### Crystals of space group R-3m and their formation energy and density of states near the Fermi level

For 11 crystals of space group R-3m, this entry gives formation energy and density of states near the Fermi level as obtained from LDA calculations in GPAW. The column of mean atomic masses is taken from the formulas and not from the calculations.

| crystal | mean atomic mass (u) | formation energy (eV/atom) | DOS within 0.2 eV of the Fermi level (states/eV per atom) |
|---|---|---|---|
| FeW3 | 151.8 | 0.1414 | 0.85 |
| ReW3 | 184.4 | 0.0593 | 0.71 |
| AlRu | 64.0 | −0.3316 | 0.71 |
| GaBi | 139.4 | 0.1637 | 0.53 |
| AlCu6Ir | 75.1 | 0.0130 | 0.50 |
| Ni4CuAuSn2 | 91.6 | −0.1634 | 0.48 |
| AlNiCu6 | 58.4 | −0.0621 | 0.40 |
| CoNiSn4 | 98.7 | −0.2152 | 0.39 |
| MgAg | 66.1 | −0.1291 | 0.32 |
| Li2Zn4PdPt | 72.1 | −0.5130 | 0.29 |
| HfWC2 | 96.6 | −0.5418 | 0.27 |

GaBi shows the highest formation energy in the table (0.1637 eV/atom), while HfWC2 shows the lowest (−0.5418 eV/atom). Crystals with a higher density of states near the Fermi level tend to have a higher formation energy as well. AlRu runs against this tendency: its density of states near the Fermi level of 0.71 states/eV per atom is higher than that of AlNiCu6 (0.40 states/eV per atom), yet its formation energy, −0.3316 eV/atom, is lower than the −0.0621 eV/atom of AlNiCu6.